Ionisation energy, mean nearest-neighbour distance, electron affinity and minimum direct gap: results for films that contain oxygen

Calculations with HSE06 in the unnamed plane-wave code gave ionisation energy, mean nearest-neighbour distance, electron affinity and minimum direct gap for 20 films that contain oxygen, as tabulated below.

| crystal | crystal structure | film | ionisation energy (eV) | mean nearest-neighbour distance (Å) | electron affinity (eV) | minimum direct gap (eV) |
|---|---|---|---|---|---|---|
| Sr3SiO(001) | Pnma | 14.1 Å | 1.877 | 2.640 | 1.462 | 0.4 |
| Ba3Lu2O6(101) | I4/mmm | 8.4 Å | 4.970 | 2.245 | 1.144 | 3.9 |
| Ca2SnO4(100) | Pbam | 14.3 Å | 6.562 | 2.126 | 3.493 | 3.1 |
| LaBiO4(001) | C2/c | 10.3 Å | 6.682 | 2.111 | 4.403 | 2.3 |
| InBiO3(11-20) | R3c | 11.7 Å | 6.800 | 2.105 | 3.114 | 3.7 |
| La2MgHfO6(11-20) | R-3 | 11.4 Å | 6.700 | 2.091 | 1.534 | 5.2 |
| CdSnO3(11-20) | R3c | 8.3 Å | 7.449 | 2.045 | 5.226 | 2.2 |
| Sr3Al2O6(101) | I4/mmm | 11.0 Å | 5.354 | 2.019 | 1.686 | 4.4 |
| SnO2(110) | Pbcn | 7.3 Å | 8.442 | 1.989 | 5.304 | 3.2 |
| ScHfTaO6(100) | P4_2nm | 7.2 Å | 8.716 | 1.949 | 3.659 | 5.2 |
| SrW2O6(010) | C2/m | 17.6 Å | 6.743 | 1.933 | 4.146 | 2.7 |
| ScTaO4(110) | P2/c | 7.3 Å | 7.724 | 1.879 | 2.651 | 5.1 |
| NbGaO4(001) | P2/c | 7.4 Å | 7.785 | 1.879 | 3.516 | 4.3 |
| ZnGeO3(10-11) | R-3 | 4.1 Å | 7.397 | 1.876 | 3.502 | 4.1 |
| CaWO4(101) | I4_1/a | 9.5 Å | 7.224 | 1.868 | 1.179 | 6.1 |
| MgNiO3(0001) | R-3 | 13.5 Å | 8.113 | 1.863 | 5.324 | 2.8 |
| Ag2SeO4(001) | Fddd | 6.3 Å | 7.929 | 1.855 | 4.814 | 3.2 |
| AlWO4(110) | C2/m | 4.8 Å | 5.661 | 1.823 | 3.487 | 2.2 |
| SrO2(100) | Cmcm | 10.3 Å | 5.038 | 1.803 | 1.080 | 4.0 |
| BiVO4(100) | I4_1/amd | 7.3 Å | 8.206 | 1.777 | 3.747 | 4.5 |

Ionisation energy and electron affinity tend to rise together: where ionisation energy is higher, electron affinity is usually larger. ScTaO4(110) and LaBiO4(001) do not fit this pattern. Ionisation energy is higher for ScTaO4(110) (7.724 eV against 6.682 eV), while its electron affinity is smaller (2.651 eV against 4.403 eV). Another exception: CaWO4(101) has a higher ionisation energy than AlWO4(110) (7.224 eV versus 5.661 eV), while its electron affinity is smaller (1.179 eV versus 3.487 eV). Values of electron affinity range from 1.080 eV for SrO2(100) to 5.324 eV for MgNiO3(0001). With almost equal ionisation energy (6.682 eV, 6.700 eV), LaBiO4(001) and La2MgHfO6(11-20) still differ in electron affinity, at 4.403 eV and 1.534 eV. Averaged over the 3 crystals that contain tin, electron affinity is 4.674 eV. Over the other crystals it is 2.968 eV.